Density, isotopically pure lattice thermal conductivity at 300 K and mean nearest-neighbour distance across crystals that contain gallium

Below are density, isotopically pure lattice thermal conductivity at 300 K and mean nearest-neighbour distance of 14 crystals that contain gallium. None of the values is measured. They were computed in the unnamed code with r2SCAN. Unlike the other columns, the mean atomic mass is taken from the formula.

| crystal | mean atomic mass (u) | density (g/cm³) | lattice thermal conductivity at 300 K, single isotopes (W/(m K)) | mean nearest-neighbour distance (Å) |
|---|---|---|---|---|
| AlGa3InSb5 (R3m) | 95.98 | 5.3 | 16 | 2.674 |
| Ga2In5As7 (R3m) | 88.43 | 5.5 | 15 | 2.566 |
| Ga6Sb5P (Pmm2) | 88.18 | 5.4 | 18 | 2.557 |
| Al2Ga3Sb5 (Imm2) | 87.19 | 5.0 | 37 | 2.659 |
| Ga3BiP2 (P3m1) | 80.02 | 5.6 | 10 | 2.417 |
| ZnGaCuSe3 (Cm) | 72.59 | 5.4 | 8 | 2.403 |
| Al2Ga4Sb3P3 (P3m1) | 65.92 | 4.4 | 18 | 2.460 |
| GaInCdO4 (Imma) | 51.56 | 6.8 | 12 | 2.055 |
| AlGa3P4 (R3m) | 45.01 | 3.7 | 57 | 2.362 |
| InGaZnO4 (R3m) | 44.85 | 6.4 | 23 | 1.981 |
| GaAlP2 (Pmn2_1) | 39.66 | 3.2 | 48 | 2.364 |
| Al3Ga2P5 (I-4m2) | 37.53 | 3.0 | 43 | 2.368 |
| Ga2O3 (P6_3/mmc) | 37.49 | 6.1 | 6 | 1.942 |
| Ga2O3 (R3m) | 37.49 | 6.1 | 8 | 1.941 |

Sorting by density roughly reverses the order by isotopically pure lattice thermal conductivity at 300 K. The crystals with a higher density mostly show a lower isotopically pure lattice thermal conductivity at 300 K. Not every pair fits. For InGaZnO4, the density is 6.4 g/cm³, higher than the 5.4 g/cm³ of ZnGaCuSe3. Its isotopically pure lattice thermal conductivity at 300 K of 23 W/(m K) is higher than the 8 W/(m K) of ZnGaCuSe3.

Of the crystals listed, 6 contain aluminium. On average, their isotopically pure lattice thermal conductivity at 300 K is 36 W/(m K). For the others it is 12 W/(m K). The isotopically pure lattice thermal conductivity at 300 K spans from 6 W/(m K) for Ga2O3 (P6_3/mmc) to 57 W/(m K) for AlGa3P4.